### Calculated maximum gap near the Fermi level and change in volume per atom for point defects in crystals that contain oxygen

The maximum gap near the Fermi level and change in volume per atom given below for 9 point defects in crystals that contain oxygen come from calculations with WC in Quantum ESPRESSO.

```
crystal    crystal structure                      defect  max. gap near the Fermi level (eV)  change in volume (%)
Ba2PbO4               I4/mmm                      25% Cl                               0.502                  29.5
BaSrTi2O6               Amm2                     16.7% P                               0.486                  17.8
MgAlGaO4                 R3m                       25% N                               1.156                   3.4
MgSiO3                  Imm2                      25% Al                               4.535                   2.6
KLaTi2O6              P4/mmm                     16.7% N                               0.806                   1.8
GaInO3              P6_3/mmc                      25% Ge                               0.444                   1.7
LiNbO3                   R3c                      25% Cu                               1.260                   1.1
SiO2                P4_12_12                      25% Fe                               2.221                   0.3
SrTiO3      cubic perovskite  Ni-doped, cell of 40 atoms                               0.466                  -1.5
```

Sorting the crystals by change in volume per atom gives no clear ordering of the maximum gap near the Fermi level. The maximum gap near the Fermi level is largest for MgSiO3 with 25% Al (4.535 eV) and smallest for GaInO3 with 25% Ge (0.444 eV).